### Calculated maximum gap near the Fermi level and maximum atomic spin moment of nitrogen-doped crystals

This table covers 6 nitrogen-doped crystals. Their maximum gap near the Fermi level and maximum atomic spin moment were calculated with LDA using CP2K. The crystal structures had been relaxed with PBE before these calculations.

```
crystal,crystal structure,defect,max. gap near the Fermi level (eV),max. spin moment of an atom (μB)
MgZnO2,P3m1,"N-doped, cell of 32 atoms",1.161,0.714
TiO2,Pnnm,"N-doped, −1.5% biaxial strain in the (100) plane, cell of 48 atoms",1.092,0.765
Y2SiGeO7,Cm,"N-doped, cell of 33 atoms",2.415,0.861
SiO2,C2,"N-doped, cell of 24 atoms",5.057,0.868
La2O3,P-3m1,"N-doped, +1% biaxial strain in the (0001) plane, cell of 30 atoms",2.512,0.872
Zr2TiGeO8,Pmmm,"N-doped, cell of 36 atoms",0.726,0.945
```

No clear relation between maximum gap near the Fermi level and maximum atomic spin moment appears in this table. The maximum gap near the Fermi level ranges from 0.726 eV for N-doped Zr2TiGeO8 to 5.057 eV for N-doped SiO2.